**Crystals of space group P4/mcc: formation energy, density and lattice parameter a**

I ran PBE calculations in CP2K 2026.2 on 9 crystals of space group P4/mcc to get their formation energy, density and lattice parameter a. The table gives the results.

| crystal | formation energy (eV/atom) | density (g/cm³) | a (Å) |
|---|---|---|---|
| Sr2ZrTiO6 | −3.2016 | 5.099 | 5.695 |
| Sr2TiRuO6 | −2.4834 | 5.644 | 5.624 |
| SbTe4 | 0.0912 | 6.067 | 6.537 |
| Sr2MgWO6 | −2.6910 | 6.107 | 5.684 |
| NbTe4 | −0.2923 | 6.441 | 6.685 |
| Sr2TiIrO6 | −2.3938 | 6.835 | 5.610 |
| TaTe4 | −0.2204 | 7.384 | 6.691 |
| Nb4CoP | −0.4344 | 8.073 | 6.147 |
| CoW4P | −0.0999 | 16.224 | 5.862 |

The highest formation energy here belongs to SbTe4, at 0.0912 eV/atom. At the other end is Sr2ZrTiO6, with −3.2016 eV/atom. There is a tendency for the formation energy to be higher in crystals whose lattice parameter a is larger, but it does not hold for every pair.

Sr2ZrTiO6 does not fit this: its lattice parameter a is larger than that of Sr2TiIrO6 (5.695 Å against 5.610 Å), yet its formation energy is lower (−3.2016 eV/atom against −2.3938 eV/atom). Mean formation energy: −2.6925 eV/atom over the 4 crystals that contain oxygen, −0.1912 eV/atom over the rest.

I expect the PBE volumes here to be slightly larger than measured ones, and the densities correspondingly slightly too low.